Distance to the site's neighbours, change in volume per atom and maximum gap near the Fermi level of boron-doped crystals

Using GPAW with PBEsol, we calculated the distance to the site's neighbours, change in volume per atom and maximum gap near the Fermi level for 20 boron-doped crystals. The table shows what came out.

<table>
<tr><th>crystal</th><th>crystal structure</th><th>defect</th><th>mean distance to neighbours (Å)</th><th>change in volume (%)</th><th>max. gap near the Fermi level (eV)</th></tr>
<tr><td>Si2Ge</td><td>Pm</td><td>B-doped, cell of 24 atoms</td><td>2.11</td><td>-3.607</td><td>0.26</td></tr>
<tr><td>Si13Ge</td><td>Cm</td><td>B-doped, cell of 28 atoms</td><td>2.06</td><td>-3.323</td><td>0.29</td></tr>
<tr><td>ZnAlGaS4</td><td>I-4</td><td>B-doped, cell of 35 atoms</td><td>1.96</td><td>-3.063</td><td>2.61</td></tr>
<tr><td>Ga3AlAs4</td><td>P-43m</td><td>B-doped, cell of 32 atoms</td><td>2.14</td><td>-3.043</td><td>0.77</td></tr>
<tr><td>Si3Ge2</td><td>R3m</td><td>B-doped, cell of 30 atoms</td><td>2.08</td><td>-3.037</td><td>0.35</td></tr>
<tr><td>Si5Ge3</td><td>Pm</td><td>B-doped, cell of 32 atoms</td><td>2.08</td><td>-2.970</td><td>0.24</td></tr>
<tr><td>Si4Ge5Sn</td><td>Cm</td><td>B-doped, cell of 30 atoms</td><td>2.13</td><td>-2.933</td><td>0.20</td></tr>
<tr><td>Si3Ge7</td><td>R3m</td><td>B-doped, cell of 30 atoms</td><td>2.14</td><td>-2.876</td><td>0.31</td></tr>
<tr><td>SiGe</td><td>P3m1</td><td>B-doped, cell of 32 atoms</td><td>2.13</td><td>-2.820</td><td>0.21</td></tr>
<tr><td>Zn2SiGeP4</td><td>I-4</td><td>B-doped, cell of 32 atoms</td><td>2.02</td><td>-2.783</td><td>0.98</td></tr>
<tr><td>SiGe3</td><td>P-4m2</td><td>B-doped, cell of 32 atoms</td><td>2.13</td><td>-2.733</td><td>0.24</td></tr>
<tr><td>Si3Ge5</td><td>Cm</td><td>B-doped, cell of 32 atoms</td><td>2.13</td><td>-2.684</td><td>0.36</td></tr>
<tr><td>Si</td><td>P6_3/mmc</td><td>B-doped, cell of 36 atoms</td><td>2.06</td><td>-2.631</td><td>0.24</td></tr>
<tr><td>Zn3Cd2S5</td><td>R3m</td><td>B-doped, cell of 30 atoms</td><td>1.99</td><td>-1.815</td><td>1.02</td></tr>
<tr><td>Be3Te2S</td><td>Cc</td><td>B-doped, cell of 36 atoms</td><td>1.98</td><td>-1.349</td><td>1.77</td></tr>
<tr><td>GeC</td><td>P6_3mc</td><td>B-doped, −2% biaxial strain in the (0001) plane, cell of 32 atoms</td><td>1.75</td><td>-1.092</td><td>1.87</td></tr>
<tr><td>Ge2TeS</td><td>Cm</td><td>B-doped, cell of 36 atoms</td><td>2.60</td><td>0.410</td><td>0.39</td></tr>
<tr><td>C</td><td>diamond</td><td>B-doped, cell of 54 atoms</td><td>1.58</td><td>0.564</td><td>3.81</td></tr>
<tr><td>SiC</td><td>P6_3mc</td><td>B-doped, cell of 48 atoms</td><td>1.95</td><td>0.902</td><td>1.24</td></tr>
<tr><td>SiGe5C6</td><td>P31m</td><td>B-doped, cell of 36 atoms</td><td>2.00</td><td>0.921</td><td>2.06</td></tr>
</table>

B-doped C has the largest maximum gap near the Fermi level here, 3.81 eV, while B-doped Si4Ge5Sn has the smallest maximum gap near the Fermi level, 0.20 eV. On the whole, the maximum gap near the Fermi level goes down as the distance to the site's neighbours goes up: where the distance to the site's neighbours is larger, the maximum gap near the Fermi level tends to be smaller. B-doped Ga3AlAs4 and B-doped Si go against this. Although B-doped Ga3AlAs4 has the larger distance to the site's neighbours of the two, 2.14 Å against 2.06 Å, its maximum gap near the Fermi level is larger, 0.77 eV against 0.24 eV.